### Density and mean nearest-neighbour distance calculated for crystals that contain lanthanum

This table reports the density and mean nearest-neighbour distance of 11 crystals that contain lanthanum, calculated with SevenNet-0 using SevenNet. The column of mean atomic masses is derived from the formulas rather than computed.

\begin{tabular}{lrrrr}
\hline
crystal & structure & density (g/cm³) & mean atomic mass (u) & mean nearest-neighbour distance (Å) \\
\hline
LaB2 & I4/mmm & 4.86 & 54 & 1.977 \\
La2ZnNiS6 & R-3 & 4.95 & 59 & 2.472 \\
CaLaTi2O6 & Fm-3m & 5.09 & 37 & 2.126 \\
LaScAl2O6 & Imm2 & 5.28 & 33 & 1.974 \\
KLaZrNbO6 & F-43m & 5.41 & 46 & 2.212 \\
LaYTi2Se6 & Fm-3m & 5.51 & 80 & 2.672 \\
LaNiSi2 & Cmcm & 5.84 & 63 & 2.541 \\
LaTiTeO2 & P4/mmm & 6.16 & 69 & 2.380 \\
La3LuO6 & R-3 & 6.61 & 69 & 2.286 \\
LaLuAl2O6 & Pmma & 7.24 & 46 & 1.988 \\
LaLuO3 & I4/mcm & 8.21 & 72 & 2.227 \\
\hline
\end{tabular}

Of all entries, LaScAl2O6 has the smallest mean nearest-neighbour distance at 1.974 Å, whereas LaYTi2Se6 reaches 2.672 Å, the largest mean nearest-neighbour distance listed. Crystals with a higher mean atomic mass tend to have a larger mean nearest-neighbour distance as well. One deviation concerns LaLuO3 and La2ZnNiS6, where the mean atomic mass is higher for LaLuO3 (72 u, compared with 59 u for La2ZnNiS6) but the mean nearest-neighbour distance of LaLuO3 (2.227 Å) is smaller than that of La2ZnNiS6 (2.472 Å).